## Table: density and lattice parameter a for crystals of space group P-3m1 that contain arsenic

All values below come from SevenNet-0 calculations in SevenNet and give the density and lattice parameter a of 12 crystals of space group P-3m1 that contain arsenic.

```
crystal   density (g/cm³)   a (Å)
CoNiAs2               7.9  3.6138
CoNiAsP               7.1  3.4843
AlNi4As3              7.1  3.6448
In3Sb2As              6.8  4.2055
MnCr2As3              6.6  3.6349
VMnAs2                6.6  3.6100
SrCd2As2              5.8  4.5443
CaCd2As2              5.5  4.4652
SrZn2As2              5.3  4.2869
CaV2As2               5.0  3.9101
BaMg2As2              4.0  4.5229
Mg3As2                3.4  4.3063
```

As a rule, where the density is higher, the lattice parameter a is smaller. Exceptions exist, among them AlNi4As3 and VMnAs2. The density of AlNi4As3 is higher (7.1 g/cm³ versus 6.6 g/cm³), while its lattice parameter a is larger (3.6448 Å versus 3.6100 Å). Of all entries, CoNiAsP shows the smallest lattice parameter a, 3.4843 Å, and SrCd2As2 the largest lattice parameter a, 4.5443 Å. Splitting the table gives a mean lattice parameter a of 3.5810 Å for the 3 crystals that contain nickel and 4.1651 Å for the rest.